Point defects in crystals that contain palladium and their calculated change in volume per atom, density of states near the Fermi level and distance to the site's neighbours

The table below gives change in volume per atom, density of states near the Fermi level and distance to the site's neighbours for 19 point defects in crystals that contain palladium. All values were obtained from r2SCAN calculations carried out in GPAW.

```
crystal      crystal structure                      defect  change in volume (%)  DOS within 0.4 eV of the Fermi level (states/eV per atom)  mean distance to neighbours (Å)
PdPb2                   I4/mcm                      25% Pt                 0.150                                                       0.45                             2.98
Lu2InPd2                P4/mbm                      25% Cu                -1.226                                                       0.55                             2.87
CaPd2Si2                I4/mmm  Ge-doped, cell of 25 atoms                 0.737                                                       0.49                             2.52
HgPd                    P4/mmm                      25% Au                 2.856                                                       0.34                             2.96
PdPt2IrSi4                  Pm                      25% Ge                 2.214                                                       0.23                             2.63
Fe6CoNi2Pd                P4mm                    16.7% Ga                 1.687                                                       0.64                             2.78
LiAl2Pd                Heusler  Mn-doped, cell of 32 atoms                -0.721                                                       0.24                             2.55
Ca2Pd3Ge                  R-3m                      25% Zr                -2.648                                                       0.49                             3.16
LaAl3Pd2                P6/mmm                    16.7% In                 2.990                                                       0.44                             2.80
CdPd5As                 P4/mmm                      20% Zn                -0.281                                                       0.34                             2.82
PdPtSi2                 Pmc2_1                      25% Ge                 2.241                                                       0.25                             2.65
PdIrGe                  P4/nmm  Ga-doped, cell of 24 atoms                -0.004                                                       0.62                             2.50
Pd3PtSi2Ge2                 Pm                      25% Sn                 2.877                                                       0.26                             2.75
NiPdSi2                   Pmm2                       25% C                -2.132                                                       0.31                             2.54
SrPd2As2                I4/mmm                      25% Ag                 2.332                                                       0.34                             2.65
CoNi2PdSi4                  Pm                      25% Pt                 3.502                                                       0.27                             2.43
Pd3Pt3Si2Ge               Amm2                    16.7% Cd                 0.867                                                       0.19                             2.85
Ni2Pd4Ge3                 Amm2                      25% Li                -2.777                                                       0.23                             2.55
Pd2SiGe                 Pmn2_1                      25% In                 2.225                                                       0.25                             2.77
```

Of all entries, Ca2Pd3Ge with 25% Zr shows the largest distance to the site's neighbours and CoNi2PdSi4 with 25% Pt the smallest, at 3.16 Å and 2.43 Å respectively. Within this table, the density of states near the Fermi level and the distance to the site's neighbours show no clear relation. Averaged over the 4 crystals that contain nickel, the distance to the site's neighbours is 2.58 Å. For the remaining crystals, the average is 2.76 Å.